Crystals that contain oxygen: median optical transition energy and energy of the first bright exciton

This table gives calculated values of the median optical transition energy and energy of the first bright exciton for 8 crystals that contain oxygen. The calculations were carried out with HSE06+BSE in VASP. All structures had first been relaxed using HSE06, and these calculations start from the relaxed geometries.

```
crystal   structure  median optical transition energy (eV)  first bright exciton (eV)
AlCuO2     P6_3/mmc                                   4.88                       3.58
TiO2       I4_1/amd                                   5.88                       3.67
NaNbO3         P4mm                                   6.08                       3.51
BaTiO3         P4mm                                   7.00                       3.42
KNbO3           R3m                                   7.06                       4.14
NaO        P4_2/mnm                                   7.09                       3.00
LiNbO3         P4mm                                   7.34                       3.57
Sc2Ge2O7       C2/m                                   8.17                       5.47
```

Among the crystals in the table, Sc2Ge2O7 has the highest energy of the first bright exciton, at 5.47 eV, and NaO the lowest, at 3.00 eV. The energy of the first bright exciton does not follow the median optical transition energy in any evident way here. Little separates KNbO3 and NaO in median optical transition energy (7.06 eV and 7.09 eV), but their energy of the first bright exciton clearly differs, at 4.14 eV and 3.00 eV respectively.